For 9 point defects in crystals that contain silicon, the table gives the maximum shift of a host atom and outward shift of the neighbours, as calculated with PET-OMat-S in UPET 0.3.1.

| crystal | crystal structure | defect | max. shift of a host atom (Å) | mean outward shift of neighbours (Å) |
|---|---|---|---|---|
| Si2SnC | R3m | Sn vacancy, cell of 27 atoms | 0.36 | 0.3 |
| Si4Ge5Pb | R3m | Pb-on-Si antisite (site 4 of 4), cell of 30 atoms | 0.24 | 0.2 |
| Si5GeN8 | I-4 | Si vacancy (site 2 of 2), cell of 27 atoms | 0.27 | 0.2 |
| Si3Sn2C5 | R3m | C vacancy (site 4 of 5), cell of 29 atoms | 0.15 | 0.1 |
| SiC | P6_3mc | C vacancy (site 1 of 3), cell of 47 atoms | 0.07 | 0.1 |
| ZrTiSi2 | Pmn2_1 | Zr-on-Ti antisite, cell of 32 atoms | 0.07 | 0.1 |
| MgSiO3 | R3c | Si-on-Mg antisite, cell of 40 atoms | 0.19 | 0.0 |
| NiIrSi2 | Pmn2_1 | Si vacancy (site 2 of 2), cell of 31 atoms | 0.10 | 0.0 |
| CoNiSi4 | R-3m | Co-on-Si antisite (10-fold site), cell of 24 atoms | 0.06 | 0.0 |

The maximum shift of a host atom is largest for the Sn vacancy in Si2SnC (0.36 Å) and smallest for the Co-on-Si antisite in CoNiSi4 (0.06 Å). Maximum shift of a host atom and outward shift of the neighbours mostly rise together: a larger maximum shift of a host atom usually means a larger outward shift of the neighbours. An exception: the maximum shift of a host atom of the Si-on-Mg antisite in MgSiO3 is larger than that of the C vacancy in SiC (0.19 Å against 0.07 Å), but its outward shift of the neighbours is smaller (0.0 Å against 0.1 Å).